Band gaps for a set of crystals that contain scandium

The table covers 16 crystals that contain scandium. Their band gaps were not measured but calculated, using B3LYP as implemented in VASP 6.6.1. All crystal structures came from an earlier relaxation with PBE. The mean atomic mass in the table was not a result of the calculations but followed from the formula.

| crystal | mean atomic mass (u) | band gap (eV) |
|---|---|---|
| Sc3InN4 (Pm-3m) | 38 | 2.0 |
| Sc2AlN3 (P-3m1) | 26 | 2.0 |
| Sc2InBN4 (P3m1) | 34 | 2.3 |
| Sc3InN4 (P2_1/m) | 38 | 2.4 |
| Sc5In3N8 (Pmm2) | 43 | 2.4 |
| YScInN3 (P3m1) | 48 | 2.7 |
| ScBN2 (Pna2_1) | 21 | 3.4 |
| ScNbO4 (P-4m2) | 34 | 3.6 |
| ScGaBN3 (P3m1) | 28 | 3.9 |
| ScN (zinc blende) | 29 | 4.0 |
| ScTaO4 (P-4m2) | 48 | 4.4 |
| ScAl2N3 (Cmc2_1) | 23 | 4.7 |
| La2YScO6 (Pm) | 51 | 5.2 |
| KScZr2O6 (Amm2) | 36 | 5.3 |
| YScO3 (P3m1) | 36 | 5.5 |
| ScAlN2O8 (C2) | 19 | 6.1 |

Across these crystals, the band gap and the mean atomic mass varied without any clear relation to each other.